Each row of the table below is one of 9 films that contain nickel. The columns give the mean nearest-neighbour distance and work function, which we calculated with r2SCAN in VASP 6.6.1.

| crystal | crystal structure | film | mean nearest-neighbour distance (Å) | work function (eV) |
|---|---|---|---|---|
| NiB(001) | Cmcm | 7.4 Å | 1.924 | 5.20 |
| Ni3S2(0001) | R32 | 7.0 Å | 2.202 | 5.37 |
| NiSi(010) | Pmmn | 6.6 Å | 2.294 | 4.88 |
| NiRuSi2(010) | Pmn2_1 | 16.4 Å | 2.324 | 4.59 |
| NiRuGe2(010) | Pmn2_1 | 16.8 Å | 2.398 | 4.50 |
| Al2NiRh(110) | P4/mmm | 8.3 Å | 2.467 | 4.83 |
| Al3NiCuPt(110) | P4mm | 6.3 Å | 2.510 | 4.75 |
| In2Ni3Sb2(001) | C2/m | 14.9 Å | 2.531 | 3.90 |
| ScNiSb(110) | half-Heusler | 6.4 Å | 2.547 | 3.95 |

- When we sorted the crystals by work function, the mean nearest-neighbour distance mostly went the other way: where the work function was larger, the mean nearest-neighbour distance was usually smaller.
- Not all crystals followed this. Compared with NiRuSi2(010), Al2NiRh(110) had a larger work function, 4.83 eV against 4.59 eV, and still a larger mean nearest-neighbour distance, 2.467 Å against 2.324 Å.
- Al3NiCuPt(110) was also an exception: its work function was larger than that of NiRuGe2(010) (4.75 eV against 4.50 eV), yet its mean nearest-neighbour distance was larger (2.510 Å against 2.398 Å).